# Data set on point defects in crystals that contain phosphorus: distance to the site's neighbours and substitution energy

In the table, 12 point defects in crystals that contain phosphorus are listed together with their distance to the site's neighbours and substitution energy, obtained from PET-OMAD-S calculations performed in UPET.

| crystal | crystal structure | defect | mean distance to neighbours (Å) | substitution energy (eV) |
|---|---|---|---|---|
| Cd2AsP3 | C2 | Ag-doped, cell of 24 atoms | 2.553 | 0.4 |
| In2AsP | P-4m2 | Si-doped, cell of 32 atoms | 2.548 | 1.3 |
| TaWMoP3 | P3m1 | Ti-doped, cell of 24 atoms | 2.483 | -0.7 |
| InP | rock salt | S-doped, cell of 32 atoms | 2.762 | -1.3 |
| GaAlP2 | P-4m2 | Cd-doped, cell of 32 atoms | 2.495 | 1.7 |
| GaInAsP | P-4m2 | Cd-doped, +1.5% biaxial strain in the (001) plane, cell of 32 atoms | 2.559 | 0.9 |
| MoP | WC type | Sb-doped, cell of 36 atoms | 2.587 | 2.8 |
| AlGa3P4 | Amm2 | N-doped, cell of 32 atoms | 2.048 | 0.7 |
| TaNbAsP | Imm2 | Si-doped, cell of 36 atoms | 2.574 | 0.5 |
| Zn3Sn2PbP6 | P-4m2 | S-doped, cell of 24 atoms | 2.515 | -0.3 |
| BaFe2AsP | I4mm | K-doped, cell of 25 atoms | 3.606 | 1.5 |
| InB2As2P | P3m1 | C-doped, cell of 24 atoms | 2.128 | 2.6 |

The distances to the site's neighbours and substitution energies in the table show no consistent connection. The distances to the site's neighbours range from 2.048 Å for N-doped AlGa3P4 to 3.606 Å for K-doped BaFe2AsP. Cd-doped GaInAsP and Sb-doped MoP have nearly the same distance to the site's neighbours (2.559 Å and 2.587 Å) but clearly different substitution energies (0.9 eV and 2.8 eV).